Films with (110) faces: electron affinity and minimum direct gap

This table contains 10 films with (110) faces. Their electron affinity and minimum direct gap were not taken from experiment but calculated with HSE06@PBE in GPAW. Prior to these calculations, all structures were relaxed with PBEsol.

| crystal | crystal structure | film | electron affinity (eV) | minimum direct gap (eV) |
|---|---|---|---|---|
| KF(110) | rock salt | 7.5 Å | 0.8 | 6.7 |
| CsF(110) | rock salt | 12.6 Å | 0.6 | 6.2 |
| ZrO2(110) | I4_1/amd | 8.5 Å | 1.9 | 5.6 |
| CsBr(110) | CsCl type | 18.0 Å | 1.0 | 5.1 |
| Rb2IBr(110) | P4/mmm | 17.7 Å | 1.4 | 5.0 |
| AlGaO3(110) | C2/m | 5.8 Å | 3.6 | 4.9 |
| BN(110) | zinc blende | 19.1 Å | 3.6 | 4.6 |
| NaSi2N3(110) | Cmc2_1 | 14.3 Å | 1.0 | 4.5 |
| AgCl(110) | rock salt | 3.9 Å | 4.0 | 3.2 |
| CdSe(110) | zinc blende | 4.3 Å | 3.6 | 2.7 |

A tendency is seen for the minimum direct gap to be smaller where the electron affinity is larger. Against this tendency, the minimum direct gap of ZrO2(110) (5.6 eV) is larger than that of NaSi2N3(110) (4.5 eV), even though the electron affinity of ZrO2(110) (1.9 eV) is larger than that of NaSi2N3(110) (1.0 eV). The largest minimum direct gap in the table is found for KF(110) (6.7 eV), the smallest for CdSe(110) (2.7 eV).